## Crystals of space group P-1 that contain arsenic: lattice parameter b, volume per atom, lattice parameter c and formation energy

The table lists the lattice parameter b, volume per atom, lattice parameter c and formation energy of 6 crystals of space group P-1 that contain arsenic, as calculated with SevenNet-0 in SevenNet.

```json
[
  {"crystal": "LaMnCuIr2As12", "b (Å)": 7.44, "volume per atom (Å³)": 18.60, "c (Å)": 7.50, "formation energy (eV/atom)": -0.43},
  {"crystal": "LaMnCrIr2As12", "b (Å)": 7.39, "volume per atom (Å³)": 18.56, "c (Å)": 7.49, "formation energy (eV/atom)": -0.47},
  {"crystal": "LaMnFeIr2As12", "b (Å)": 7.34, "volume per atom (Å³)": 18.19, "c (Å)": 7.43, "formation energy (eV/atom)": -0.50},
  {"crystal": "MgAs2H4O8", "b (Å)": 8.38, "volume per atom (Å³)": 12.55, "c (Å)": 9.04, "formation energy (eV/atom)": -1.38},
  {"crystal": "SrAs2H4O8", "b (Å)": 8.11, "volume per atom (Å³)": 12.37, "c (Å)": 8.87, "formation energy (eV/atom)": -1.50},
  {"crystal": "CaAs2H4O8", "b (Å)": 7.99, "volume per atom (Å³)": 11.60, "c (Å)": 8.76, "formation energy (eV/atom)": -1.49}
]
```

A lattice parameter c of 9.04 Å is calculated for MgAs2H4O8, the largest value in the table. The smallest, 7.43 Å, belongs to LaMnFeIr2As12. Sorted by the lattice parameter c, the crystals stand in exactly the same order as sorted by the lattice parameter b. The 3 crystals that contain lanthanum have a mean lattice parameter c of 7.47 Å, the others one of 8.89 Å.